**Crystals of space group Cm: band gap, Poisson's ratio, Young's modulus and transverse speed of sound**

We calculate the band gap, Poisson's ratio, Young's modulus and transverse speed of sound of 15 crystals of space group Cm with PBEsol, using the unnamed code, and collect the results in the table below.

| crystal | band gap (eV) | Poisson's ratio | Young's modulus (GPa) | transverse speed of sound (km/s) |
|---|---|---|---|---|
| V2Mo2Si7Ge | 0.00 | 0.19 | 369 | 5.1 |
| Ga3InO6 | 1.65 | 0.22 | 126 | 2.9 |
| Sn4Se5S3 | 0.25 | 0.24 | 58 | 2.1 |
| Na4Mg4SbP3 | 0.15 | 0.25 | 39 | 2.7 |
| Si4GeSn2C5 | 0.00 | 0.25 | 232 | 4.3 |
| AlGa3Bi2As2 | 0.00 | 0.27 | 73 | 2.2 |
| In6SbAs4P | 0.00 | 0.30 | 65 | 2.1 |
| ZnSnTe2 | 0.00 | 0.30 | 53 | 1.8 |
| Al2GaCd3Bi3Te3 | 0.00 | 0.31 | 48 | 1.7 |
| ZnAlCuSe3 | 0.56 | 0.32 | 76 | 2.4 |
| Zn3HgSe4 | 0.46 | 0.33 | 61 | 1.9 |
| Cu2HgSiSeS3 | 0.38 | 0.34 | 77 | 2.3 |
| HgCdTe2 | 0.00 | 0.35 | 37 | 1.4 |
| ZnHg3Te2S2 | 0.00 | 0.35 | 45 | 1.5 |
| CdAg2PbTeS3 | 0.00 | 0.39 | 35 | 1.4 |

In most cases, a higher transverse speed of sound goes together with a lower Poisson's ratio. Compare Cu2HgSiSeS3 with ZnSnTe2: Cu2HgSiSeS3 has the higher transverse speed of sound, 2.3 km/s against 1.8 km/s, while its Poisson's ratio of 0.34 is higher than the 0.30 of ZnSnTe2.

The Poisson's ratio ranges from 0.19 for V2Mo2Si7Ge to 0.39 for CdAg2PbTeS3. A mean Poisson's ratio of 0.35 holds for the 3 crystals that contain cadmium, against 0.28 for the remaining ones. Band gaps calculated with PBEsol are usually smaller than measured ones.